For 6 point defects in crystals that contain zirconium we calculated the density of states near the Fermi level, substitution energy and change in volume per atom with PBE+D3(BJ), using VASP 6.6.1. The results are collected in the table below.

| crystal | crystal structure | defect | DOS within 0.4 eV of the Fermi level (states/eV per atom) | substitution energy (eV) | change in volume (%) |
|---|---|---|---|---|---|
| ZrHf2TaSe8 | P2/m | Sn-doped, cell of 24 atoms | 0.3 | 3.5 | 1.7 |
| ZrTeSe | P-6m2 | Sb-doped, cell of 24 atoms | 0.5 | 1.8 | 2.4 |
| ZrSnTeSe3 | P3m1 | Sb-doped, cell of 24 atoms | 0.2 | 0.7 | 0.5 |
| ZrTe2 | CdI2 type | I-doped, −0.75% biaxial strain in the (0001) plane, cell of 27 atoms | 0.4 | -0.5 | 0.6 |
| ZrPdWS6 | Cm | Cl-doped, cell of 27 atoms | 0.2 | -0.6 | 1.1 |
| ZrSnSe4 | P2/m | I-doped, cell of 24 atoms | 0.2 | -0.7 | 3.9 |

For the crystals in the table, the change in volume per atom and the density of states near the Fermi level appear to be unrelated. The largest change in volume per atom in the table is that of I-doped ZrSnSe4 (3.9 %), and the smallest is that of Sb-doped ZrSnTeSe3 (0.5 %). Only neutral defects are considered, and atoms are taken from or returned to the pure elements.